### Computed minimum direct gap and effective hole mass of crystals of two elements

We computed minimum direct gap and effective hole mass with WC in FLEUR MaX-R8.1 for 11 crystals of two elements, and the table gives the results. The structures used here had already been relaxed with PBE.

```
crystal,structure,minimum direct gap (eV),hole mass (mₑ)
CaH2,Pnma,3.6,1.794
ZnO,rock salt,1.9,0.732
ZrO2,fluorite,3.7,0.719
AgCl,rock salt,2.7,0.712
AlN,wurtzite,4.0,0.648
Hf3N4,Fd-3m,1.0,0.622
AgBr,rock salt,2.3,0.564
Na2S,P6_3/mmc,1.6,0.548
SiC,zinc blende,4.5,0.482
AlP,zinc blende,3.0,0.339
GaP,zinc blende,1.5,0.188
```

The effective hole mass runs from 0.188 mₑ for GaP up to 1.794 mₑ for CaH2. There is no obvious pattern linking the effective hole mass to the minimum direct gap in these results. Although ZnO and ZrO2 share nearly the same effective hole mass, 0.732 mₑ and 0.719 mₑ, their minimum direct gaps of 1.9 eV and 3.7 eV are clearly different.